Computed minimum direct gap and maximum zone-centre phonon frequency without LO shift for crystals that contain aluminium

Below are 10 crystals that contain aluminium. The columns give their minimum direct gap and maximum zone-centre phonon frequency without LO shift. These values come from PBEsol calculations in SIESTA. Unlike the other values, the mean atomic mass is not computed. It comes from the formula alone.

| crystal | structure | mean atomic mass (u) | minimum direct gap (eV) | max. phonon at Γ, no LO shift (cm⁻¹) |
|---|---|---|---|---|
| AlN | rock salt | 20.5 | 5.686 | 477.8 |
| Al2AsP | P-4m2 | 40.0 | 1.364 | 420.3 |
| TaAlFe2 | Heusler | 79.9 | 0.252 | 352.6 |
| ScAlO3 | P4/mbm | 24.0 | 2.181 | 885.2 |
| Al2SbP | P-4m2 | 51.7 | 0.555 | 389.4 |
| AlSb | zinc blende | 74.4 | 1.501 | 318.2 |
| Mg2AlAuTe4 | I-42m | 97.9 | 1.244 | 306.6 |
| Al2GaInN4 | P-42m | 36.8 | 1.973 | 670.1 |
| YAlN2 | P4/mmm | 36.0 | 0.432 | 606.7 |
| LaAl2BiO6 | R32 | 49.8 | 2.783 | 752.6 |

The highest maximum zone-centre phonon frequency without LO shift belongs to ScAlO3, with 885.2 cm⁻¹. The lowest belongs to Mg2AlAuTe4, with 306.6 cm⁻¹. Crystals with a higher mean atomic mass mostly have a lower maximum zone-centre phonon frequency without LO shift. This is a tendency, not a strict rule. Compare LaAl2BiO6 with AlN. The mean atomic mass is higher for LaAl2BiO6, at 49.8 u against 20.5 u. The maximum zone-centre phonon frequency without LO shift of LaAl2BiO6, 752.6 cm⁻¹, is nevertheless higher than that of AlN, 477.8 cm⁻¹.